The table lists 15 crystals of four elements with their formation energy and density. All values were calculated with PBE in VASP 6.6.1.

| crystal | structure | formation energy (eV/atom) | density (g/cm³) |
|---|---|---|---|
| BaAlCuH6 | F-43m | -0.114 | 3.6 |
| K2Au8Ge3Sn | Fmm2 | -0.152 | 10.2 |
| CdGeTeSe | R3m | -0.247 | 6.3 |
| TaAl8CuRh2 | Cmmm | -0.297 | 5.1 |
| Al6CoNiRu | P3m1 | -0.352 | 4.5 |
| TiMoCN | R3m | -0.750 | 7.0 |
| Hf2Ta3NbC6 | Cm | -0.774 | 12.7 |
| LiAgIBr | R3m | -0.875 | 5.1 |
| ZrHfWN3 | Imm2 | -1.141 | 12.1 |
| MgCd2CuO4 | Amm2 | -1.225 | 5.6 |
| LaPb2BiO6 | P4/mmm | -1.337 | 8.1 |
| HfTiPb2O6 | P4/mmm | -2.418 | 9.1 |
| BaTa2Nb2O11 | R-3m | -2.809 | 5.2 |
| ZrHf2GeO8 | C222 | -3.000 | 6.7 |
| NaLaZr2O6 | Fm-3m | -3.083 | 5.1 |

Hf2Ta3NbC6 has the highest density in the table, 12.7 g/cm³. BaAlCuH6 has the lowest, 3.6 g/cm³. No clear pattern connects the formation energy with the density in this table. Split the table in two. The 4 crystals that contain hafnium have a mean density of 10.2 g/cm³. The remaining ones average 6.0 g/cm³.